### Crystals that contain molybdenum, with Debye temperature, electron mean free path at 300 K, shear modulus and formation energy

Below are 10 crystals that contain molybdenum, each with its Debye temperature, electron mean free path at 300 K, shear modulus and formation energy as calculated with PBEsol in the unnamed plane-wave code.

```
crystal    structure  elastic Debye temperature (K)  electron mean free path at 300 K (nm)  shear modulus (GPa)  formation energy (eV/atom)
TaMo2SiC4       P3m1                            401                                    6.1                57.59                        0.23
NbMo2         P4/mmm                            422                                   16.9               100.02                       -0.10
V3Mo2           R-3m                            423                                    7.3                76.08                       -0.12
Mo2GeC         P-6m2                            582                                    7.3               152.14                       -0.07
HfTi2MoN4       Pmm2                            660                                    4.3               163.29                       -1.49
Zr2Mo3N5       P-6m2                            669                                    4.4               165.95                       -0.91
ZrNb2MoN4      P-6m2                            677                                    3.0               168.88                       -1.18
NbMoSi4       P4/mmm                            705                                   13.2               160.40                       -0.58
Nb5MoN6        P-6m2                            720                                    7.9               193.91                       -1.14
VMoN2           P312                            850                                    3.5               230.57                       -0.93
```

The formation energy ranges from -1.49 eV/atom for HfTi2MoN4 up to 0.23 eV/atom for TaMo2SiC4. Crystals with a higher formation energy mostly have a lower shear modulus. VMoN2 and HfTi2MoN4 go against this. VMoN2 has the higher formation energy, -0.93 eV/atom to -1.49 eV/atom, while its shear modulus of 230.57 GPa is higher than the 163.29 GPa of HfTi2MoN4.